The table below lists the density of states near the Fermi level and work function of 14 sheets that contain tantalum, all calculated with LDA in GPAW 26.7.0. We take the structures as relaxed with r2SCAN+D3(BJ) and do not relax them again.

\begin{tabular}{lrrr}
\hline
crystal & form & DOS within 0.2 eV of the Fermi level (states/eV per atom) & work function (eV) \\
\hline
TaNbPdS6 & single layer & 0.16 & 5.9 \\
HfTaTe2S2 & 2 layers & 0.52 & 4.9 \\
TaMoS4 & single layer & 0.46 & 6.3 \\
TaMoSe4 & single layer & 0.60 & 5.7 \\
TaPtTe5 & 2 layers & 0.27 & 4.9 \\
TaWS4 & single layer & 0.43 & 6.1 \\
HfTaSe2S2 & 2 layers & 0.37 & 5.3 \\
TaWMo2S8 & single layer & 0.27 & 6.0 \\
HfTaTe4 & 4 layers & 0.52 & 4.8 \\
ZrTaSn2Se8 & single layer & 0.21 & 5.7 \\
TaWMoS6 & single layer & 0.31 & 6.0 \\
Ta2PdSe6 & single layer & 0.14 & 5.4 \\
TaSe2 & single layer & 0.61 & 4.9 \\
TaS2 & turned 180°, S over Ta & 0.78 & 6.3 \\
\hline
\end{tabular}

Among the crystals, 3 contain tellurium. Their mean work function is 4.9 eV, against 5.8 eV for all the others. In these crystals, the density of states near the Fermi level does not follow the work function in any clear way.